### Films with (001) faces: density of states near the Fermi level, work function and mean nearest-neighbour distance

For 10 films with (001) faces, the density of states near the Fermi level, work function and mean nearest-neighbour distance were computed with PBE, using Quantum ESPRESSO 7.5. The results are given in the table.

| crystal | crystal structure | film | DOS within 0.2 eV of the Fermi level (states/eV per atom) | work function (eV) | mean nearest-neighbour distance (Å) |
|---|---|---|---|---|---|
| RuO2(001) | rutile | 7.8 Å | 0.5 | 4.4 | 1.897 |
| InP(001) | rock salt | 5.5 Å | 0.6 | 5.0 | 2.685 |
| SnP(001) | rock salt | 16.8 Å | 0.5 | 4.3 | 2.739 |
| YBi(001) | rock salt | 9.5 Å | 0.1 | 3.8 | 3.105 |
| VB(001) | Cmcm | 7.4 Å | 0.4 | 4.0 | 1.967 |
| TaC(001) | – | 13 Å, Ta at the surface | 0.3 | 3.6 | 2.182 |
| Zr3Ta2C5(001) | – | 12 Å, Ta at the surface | 0.2 | 3.8 | 2.201 |
| Ge(001) | Pm-3m | 8.1 Å | 0.6 | 4.4 | 2.647 |
| NiSi(001) | P2_13 | 9.0 Å | 0.3 | 4.7 | 2.333 |
| HfN(001) | rock salt | 13.6 Å | 0.3 | 2.3 | 2.218 |

Crystals with a larger work function mostly have a higher density of states near the Fermi level as well, though this is a tendency and not a strict rule. Compare NiSi(001) with SnP(001). Although NiSi(001) has the larger work function (4.7 eV versus 4.3 eV), its density of states near the Fermi level of 0.3 states/eV per atom is lower than the 0.5 states/eV per atom of SnP(001). Likewise, YBi(001) has a larger work function than HfN(001) (3.8 eV and 2.3 eV), but its density of states near the Fermi level is lower than that of HfN(001): 0.1 states/eV per atom for YBi(001) compared with 0.3 states/eV per atom for HfN(001).